## Calculated formation energy and volume per atom of crystals that contain magnesium

This table gives calculated formation energy and volume per atom for 15 crystals that contain magnesium. The method is PBE+U, and the calculations were done in VASP.

\begin{tabular}{lrr}
\hline
crystal & formation energy (eV/atom) & volume per atom (Å³) \\
\hline
Mg4Co2O7 (Cmc2\_1) & -2.196 & 10.3 \\
GdTbMg8Au2 (Cmmm) & -0.340 & 23.5 \\
MgV2Ag2F14 (C2/m) & -2.615 & 13.6 \\
NdEuMgP3 (Pnma) & -1.048 & 23.6 \\
Mg3MnGe2O8 (P2\_1/c) & -2.572 & 11.6 \\
LiMg2Mn3O8 (R3m) & -2.326 & 10.6 \\
Mg2VBiO6 (Cmcm) & -2.540 & 13.9 \\
Cs3MgCo2F9 (P6\_3/mmc) & -2.911 & 16.2 \\
Sr3MgCrO6 (C2/c) & -2.878 & 13.6 \\
Mg2MnP2O8 (P2\_1/c) & -2.907 & 13.2 \\
Mg4V2O9 (P-3c1) & -2.765 & 10.3 \\
Na2MgCrF7 (Imma) & -3.300 & 12.9 \\
Mg2MnGaO5 (Ima2) & -2.354 & 10.8 \\
Na2MgMn3O8 (R-3m) & -2.074 & 11.4 \\
Li4GdMg8 (C2/m) & 0.000 & 22.8 \\
\hline
\end{tabular}

Taken as a group, the 9 crystals that contain oxygen have a mean volume per atom of 11.7 Å³. The remaining crystals have a mean of 18.8 Å³. No clear trend links the volumes per atom to the formation energies in these data.